## How crystals of space group P-43m differ in Young's modulus, mean nearest-neighbour distance and elastic constant C12

For 12 crystals of space group P-43m, the Young's modulus, mean nearest-neighbour distance and elastic constant C12 shown below come from calculations with PET-OMAD-S, run in UPET 0.3.1.

| crystal | Young's modulus (GPa) | mean nearest-neighbour distance (Å) | C12 (GPa) |
|---|---|---|---|
| Li3VTe4 | 5 | 2.5902 | 2 |
| Cs4TiSe4 | 16 | 2.9199 | 7 |
| NbCu3S4 | 64 | 2.3161 | 16 |
| NbCu3Se4 | 55 | 2.4298 | 17 |
| Na3LiCl4 | 9 | 2.4949 | 18 |
| NbCu3Te4 | 46 | 2.5924 | 21 |
| Al3GaSb4 | 71 | 2.6570 | 34 |
| Mg4TeSe3 | 30 | 2.6079 | 38 |
| Mg4SnN4 | 187 | 2.0899 | 61 |
| In7Au4Sb | 37 | 2.8325 | 61 |
| Mg4HfN4 | 181 | 2.1075 | 79 |
| Ta3SiC4 | 190 | 1.9737 | 184 |

Ta3SiC4 tops the list for elastic constant C12 with 184 GPa, while Li3VTe4 comes last with 2 GPa. As a rule, Young's modulus and elastic constant C12 rise together in this table. NbCu3S4 and Mg4TeSe3 go against this tendency. NbCu3S4 has the higher Young's modulus (64 GPa against 30 GPa), yet its elastic constant C12 is lower than that of Mg4TeSe3: 16 GPa compared with 38 GPa. Al3GaSb4 and In7Au4Sb break the pattern too: Al3GaSb4 has the higher Young's modulus of the two (71 GPa against 37 GPa), yet its elastic constant C12 of 34 GPa is lower than the 61 GPa of In7Au4Sb. Take Mg4SnN4 and Ta3SiC4. Their Young's moduli almost coincide at 187 GPa and 190 GPa, but their elastic constants C12, 61 GPa and 184 GPa, are clearly apart. The elastic constant C12 climbs steadily along NbCu3S4 16 GPa, NbCu3Se4 17 GPa, NbCu3Te4 21 GPa, where one element is swapped for the next one down its group.